Crystals that contain sodium: maximum zone-centre phonon frequency without LO shift, formation energy and effective hole mass

For 6 crystals that contain sodium, the table gives the maximum zone-centre phonon frequency without LO shift, formation energy and effective hole mass. These are calculated values, obtained with WC in SIESTA.

```json
[
  {"crystal": "Na4HgSb2", "structure": "R-3m", "max. phonon at Γ, no LO shift (cm⁻¹)": 205.74, "formation energy (eV/atom)": -0.3634, "hole mass (mₑ)": 0.5},
  {"crystal": "KNa2Cl3", "structure": "Immm", "max. phonon at Γ, no LO shift (cm⁻¹)": 211.31, "formation energy (eV/atom)": -2.0151, "hole mass (mₑ)": 1.5},
  {"crystal": "Na4HgAs2", "structure": "R-3m", "max. phonon at Γ, no LO shift (cm⁻¹)": 247.52, "formation energy (eV/atom)": -0.4237, "hole mass (mₑ)": 0.6},
  {"crystal": "NaSbSeO", "structure": "R3m", "max. phonon at Γ, no LO shift (cm⁻¹)": 288.91, "formation energy (eV/atom)": -0.9370, "hole mass (mₑ)": 1.1},
  {"crystal": "Na2YTe2F", "structure": "Cmmm", "max. phonon at Γ, no LO shift (cm⁻¹)": 326.84, "formation energy (eV/atom)": -1.7067, "hole mass (mₑ)": 0.7},
  {"crystal": "NaLiS2", "structure": "P6_3/mmc", "max. phonon at Γ, no LO shift (cm⁻¹)": 463.85, "formation energy (eV/atom)": -0.9821, "hole mass (mₑ)": 0.7}
]
```

The effective hole mass is largest for KNa2Cl3, at 1.5 mₑ, and smallest for Na4HgSb2, at 0.5 mₑ. In most of the table, the formation energy falls as the effective hole mass rises, so that a larger effective hole mass tends to come with a lower formation energy. NaSbSeO and Na2YTe2F go against this. Although NaSbSeO has the larger effective hole mass of the two (1.1 mₑ and 0.7 mₑ), its formation energy of -0.9370 eV/atom is higher than the -1.7067 eV/atom of Na2YTe2F.